Calculated mean nearest-neighbour distance, elastic constant C13 and elastic constant C11 of crystals that contain cadmium

The table below lists the mean nearest-neighbour distance, elastic constant C13 and elastic constant C11 of 15 crystals that contain cadmium. I calculated all values with PET-OMat-S in UPET 0.3.1.

```
crystal,mean nearest-neighbour distance (Å),C13 (GPa),C11 (GPa)
Cd2BiCl (R-3m),3.07,28.16,19.48
Mg4ZnCd3Te8 (R3m),2.79,22.65,55.55
Zn4CdAu2Pd (R-3m),2.68,66.58,144.74
Cd5TeSe2S2 (I-4m2),2.66,38.79,71.92
Cd5Hg3SeS7 (R3m),2.59,33.80,78.25
Mg2Cd2TeS3 (P3m1),2.56,35.14,67.18
CdCoIrSi (P4mm),2.52,107.62,324.65
Mg2Cd2HgS5 (P3m1),2.52,37.73,78.17
Zn2CdSe3 (P6_3mc),2.52,31.20,77.42
MnBe3CdAu3 (R3),2.47,74.83,116.55
Zn2CdSeS2 (I-4m2),2.43,48.00,99.18
YCd4BiO4 (P4/mmm),2.36,44.98,105.56
ZrCdSbN (P3m1),2.28,45.89,37.14
ZnCdO2 (R3m),2.05,76.73,140.77
CdNi4HgO8 (I-4m2),1.99,119.63,184.22
```

As a rule, where the elastic constant C13 is higher, the elastic constant C11 is higher too. Among the exceptions I count ZrCdSbN and Cd5Hg3SeS7. Here the crystal with the higher elastic constant C13, ZrCdSbN (45.89 GPa against 33.80 GPa), has the lower elastic constant C11 (37.14 GPa against 78.25 GPa). Of all entries, CdNi4HgO8 has the highest elastic constant C13, at 119.63 GPa, and Mg4ZnCd3Te8 the lowest, at 22.65 GPa. The 3 crystals that contain oxygen have a mean elastic constant C13 of 80.45 GPa. For the others the mean is 47.53 GPa.